Distance to the site's neighbours, substitution energy and maximum gap near the Fermi level of point defects in crystals that contain zinc

Values: distance to the site's neighbours, substitution energy and maximum gap near the Fermi level of 6 point defects in crystals that contain zinc, obtained from PBEsol calculations run in the unnamed plane-wave code.

```
crystal    crystal structure                      defect  mean distance to neighbours (Å)  substitution energy (eV)  max. gap near the Fermi level (eV)
Cu2ZnSnS4                I-4  Lu-doped, cell of 32 atoms                             2.52                    −2.712                               0.284
Mg2ZnCdO4               P3m1   F-doped, cell of 32 atoms                             2.23                    −0.182                               0.459
ZnSnP2                 I-42d  Be-doped, cell of 32 atoms                             2.20                     0.976                               0.957
ZnSiP2                 I-42d  Ge-doped, cell of 32 atoms                             2.32                     0.447                               1.159
MgZn2O3                 P3m1  Li-doped, cell of 48 atoms                             1.99                     0.636                               1.395
Zn2SiO4                I-42d  In-doped, cell of 42 atoms                             2.12                     1.560                               2.289
```

The distance to the site's neighbours mostly falls as the maximum gap near the Fermi level rises: a larger maximum gap near the Fermi level tends to come with a smaller distance to the site's neighbours. Compare Ge-doped ZnSiP2 and F-doped Mg2ZnCdO4: the maximum gap near the Fermi level is 1.159 eV against 0.459 eV, so larger for Ge-doped ZnSiP2, but the distance to the site's neighbours of Ge-doped ZnSiP2, 2.32 Å, is larger than the 2.23 Å of F-doped Mg2ZnCdO4. The largest distance to the site's neighbours belongs to Lu-doped Cu2ZnSnS4 (2.52 Å), the smallest to Li-doped MgZn2O3 (1.99 Å). Defects are neutral, and the pure elements serve as the source and sink of atoms.